Crystals that contain sulfur: band gaps

The entries in the table are the band gaps of 15 crystals that contain sulfur, computed with revPBE in GPAW. The atomic positions and cell shapes had already been relaxed with PBEsol before the present calculations. The mean atomic mass is simply obtained from the formula, whereas the other values come from the calculations.

```
crystal,structure,mean atomic mass (u),band gap (eV)
CrAgS2,R3m,56.00,0.698
RbS2,I4/mmm,49.86,0.000
SnSO,P2_13,55.59,0.295
FeAsS,P2_1/c,54.28,0.804
Zn2Cd2Se3S,Fmm2,78.07,1.086
ZnHgSeS,R3m,94.25,0.448
BaCSNCl,P2_1/m,46.17,4.049
FeGeSeS,Pmc2_1,59.88,0.000
Sc2MnS3,Immm,40.17,0.000
ScCdSbS4,I-4,58.20,1.026
Li2S,antifluorite,15.31,4.502
Mg2Mn3AlS8,R-3m,35.49,0.000
ScS,rock salt,38.51,0.000
RuAsS,P2_1/c,69.35,0.971
LiY3TeSeS3,P-6,64.05,1.731
```

No clear trend links the band gap to the mean atomic mass among the entries listed.